## Calculated band gaps for crystals of three elements

The numbers below are calculated, not measured: band gaps for 12 crystals of three elements, obtained with PBE+D3 in GPAW 26.7.0. The crystal structures were relaxed beforehand with r2SCAN, not with the method used for these values. Unlike the other columns, the mean atomic mass is simply worked out from the formula.

| crystal | structure | band gap (eV) | mean atomic mass (u) |
|---|---|---|---|
| ZnIn2Se4 | I-42m | 0.917 | 87.27 |
| Al3SbAs2 | P3m1 | 0.607 | 58.76 |
| GaAlSb2 | Pmc2_1 | 0.524 | 85.06 |
| LiBe2Ge2 | P4/nmm | 0.000 | 34.04 |
| Ca3LaPb8 | P-4m2 | 0.000 | 159.73 |
| BiSI | Pnma | 1.813 | 122.65 |
| CaCO3 | R-3c | 5.126 | 20.02 |
| MgSnAs2 | I-42d | 0.546 | 73.21 |
| In4SbP3 | Amm2 | 0.000 | 84.25 |
| GaInSb2 | P-4m2 | 0.000 | 107.02 |
| Al4SbP3 | Amm2 | 0.417 | 40.33 |
| CdHgS2 | Pmc2_1 | 0.331 | 94.28 |

There is no clear trend linking mean atomic mass and band gap among the entries here.